We start with 12 crystals of four elements. Their volume per atom, effective electron mass and formation energy were calculated with r2SCAN+rVV10 in the unnamed code, and the table shows the results.

\begin{tabular}{lrrrr}
\hline
crystal & structure & volume per atom (Å³) & electron mass (mₑ) & formation energy (eV/atom) \\
\hline
Sc2TaNbO8 & I-4 & 10.8 & 2.38 & -3.44 \\
LaScGa2O6 & I-42m & 10.9 & 1.49 & -2.89 \\
HfGe5N4O6 & Cm & 11.1 & 0.29 & -1.24 \\
TaNbAl2O8 & Cm & 11.8 & 2.67 & -2.94 \\
TaNbAg2O6 & R-3 & 12.0 & 0.48 & -2.19 \\
Y5Sc3In4N12 & I-4m2 & 13.2 & 0.29 & -1.37 \\
Ca2Ti2SO5 & Amm2 & 13.8 & 0.91 & -3.19 \\
Hf3SnPb2O9 & P-3m1 & 14.0 & 0.28 & -2.72 \\
K3NaTe2O8 & P-3m1 & 16.8 & 0.55 & -1.55 \\
SrCaNCl & R3m & 20.6 & 0.55 & -1.81 \\
RbY2CuS4 & Cmcm & 23.0 & 0.67 & -2.01 \\
Bi4Sb2Te8S & C2/m & 33.3 & 0.12 & -0.24 \\
\hline
\end{tabular}

The effective electron mass ranges from 0.12 mₑ for Bi4Sb2Te8S up to 2.67 mₑ for TaNbAl2O8. A higher formation energy and a smaller effective electron mass tend to go together in these crystals, even if not every crystal fits the pattern. K3NaTe2O8 and Hf3SnPb2O9 are an example that does not fit. Although the formation energy of K3NaTe2O8 is higher (−1.55 eV/atom, versus −2.72 eV/atom for Hf3SnPb2O9), its effective electron mass is larger (0.55 mₑ, versus 0.28 mₑ). In formation energy, LaScGa2O6 and TaNbAl2O8 hardly differ (−2.89 eV/atom and −2.94 eV/atom). In effective electron mass, on the other hand, they are clearly different (1.49 mₑ and 2.67 mₑ). The mean effective electron mass is 1.84 mₑ for the 3 crystals that contain niobium and 0.57 mₑ for all other crystals in the table.